For 7 crystals that contain oxygen the table gives band gaps. The numbers were calculated with WC, run in GPAW. The atoms sit where a prior r2SCAN relaxation put them. The formula alone gives the mean atomic mass. It does not depend on the calculations.

```
crystal            band gap (eV)  mean atomic mass (u)
SnSiO4 (P2_12_12)            2.3                  35.1
Ga2O3 (C2/m)                 2.2                  37.5
Ca3SnO (Pm-3m)               0.0                  51.0
CuWO4 (P-1)                  0.0                  51.9
CsMo2BiO8 (P-3m1)            3.5                  55.1
In2CdSnO6 (P-6m2)            0.0                  55.7
HfO2 (P4_2/nmc)              4.6                  70.2
```

- There is no clear pattern between mean atomic mass and band gap across these crystals.
- The 3 crystals that contain tin have a mean band gap of 0.8 eV. For the others it is 2.6 eV.
- The mean atomic mass barely separates CsMo2BiO8 (55.1 u) from In2CdSnO6 (55.7 u). The band gap does: 3.5 eV against 0.0 eV.